Exercise: surface energy and mean nearest-neighbour distance for a set of films with (11-20) faces

The surface energy and mean nearest-neighbour distance of 12 films with (11-20) faces appear in the table that follows. They come from calculations with PET-MAD-S 1.6, carried out in UPET.

| crystal | crystal structure | film | surface energy (J/m²) | mean nearest-neighbour distance (Å) |
|---|---|---|---|---|
| Hg3TeS2(11-20) | P3m1 | 6.6 Å | 0.198 | 2.565 |
| CsNaCl2(11-20) | R-3m | 11.1 Å | 0.217 | 2.904 |
| NbSbF(11-20) | R3m | 4.6 Å | 0.625 | 2.334 |
| In2PN(11-20) | P3m1 | 5.7 Å | 0.689 | 2.205 |
| Al2GaSbAs2(11-20) | P3m1 | 6.3 Å | 0.705 | 2.477 |
| GaAlAs2(11-20) | R3m | 18.0 Å | 0.780 | 2.445 |
| PdBi(11-20) | NiAs type | 6.4 Å | 0.796 | 2.779 |
| LuYO3(11-20) | P6_3/mmc | 5.5 Å | 1.554 | 2.132 |
| InAlN2(11-20) | P3m1 | 6.7 Å | 1.558 | 1.897 |
| Nb2CS(11-20) | P6_3/mmc | 6.5 Å | 2.026 | 2.228 |
| Sc3InN4(11-20) | R-3m | 6.5 Å | 2.470 | 2.084 |
| TiNb2MoN4(11-20) | P-6m2 | 5.8 Å | 2.705 | 2.061 |

- At one end of the range of mean nearest-neighbour distances stands CsNaCl2(11-20), with 2.904 Å. At the other end is InAlN2(11-20), with 1.897 Å.
- Crystals with a higher surface energy tend, on the whole, to have a smaller mean nearest-neighbour distance.
- This does not hold for every pair. Although the surface energy of PdBi(11-20) (0.796 J/m²) is higher than that of NbSbF(11-20) (0.625 J/m²), the mean nearest-neighbour distance of PdBi(11-20) is larger: 2.779 Å against 2.334 Å.